Survey of minimum direct gap, electron affinity and ionisation energy in films that contain magnesium

For this screening we calculated the minimum direct gap, electron affinity and ionisation energy of 9 films that contain magnesium using LDA as implemented in GPAW, and the results are collected in the table. The geometries used here come from an earlier relaxation with r2SCAN.

```
crystal            crystal structure    film  minimum direct gap (eV)  electron affinity (eV)  ionisation energy (eV)
MgC2(001)                     I4/mmm  11.2 Å                      2.4                    4.84                   7.008
MgCd2Te2Se(11-20)               P3m1   6.7 Å                      1.7                    4.03                   5.695
MgBe2As2(11-20)                P-3m1  11.3 Å                      1.0                    4.00                   4.883
MgZnO2(11-20)                  P-6m2   5.2 Å                      2.3                    3.92                   5.251
MgScGa(110)             half-Heusler   9.0 Å                      0.2                    3.89                   4.042
MgS(001)                   rock salt  10.4 Å                      3.1                    3.21                   5.938
MgBeSe2(11-20)                  P3m1  11.6 Å                      2.8                    3.17                   5.954
Mg2Si(111)              antifluorite  11.0 Å                      1.3                    3.03                   3.522
MgHf2O5(001)                    Cmcm  15.5 Å                      3.9                    2.13                   5.755
```

The minimum direct gap and the ionisation energy follow each other fairly well. A larger minimum direct gap usually means a higher ionisation energy. Not every crystal fits, though. MgHf2O5(001) has a minimum direct gap of 3.9 eV against 2.4 eV for MgC2(001), but its ionisation energy, at 5.755 eV, is lower than the 7.008 eV of MgC2(001). Among these crystals, MgHf2O5(001) has the largest minimum direct gap, at 3.9 eV, while MgScGa(110) has the smallest minimum direct gap, at 0.2 eV.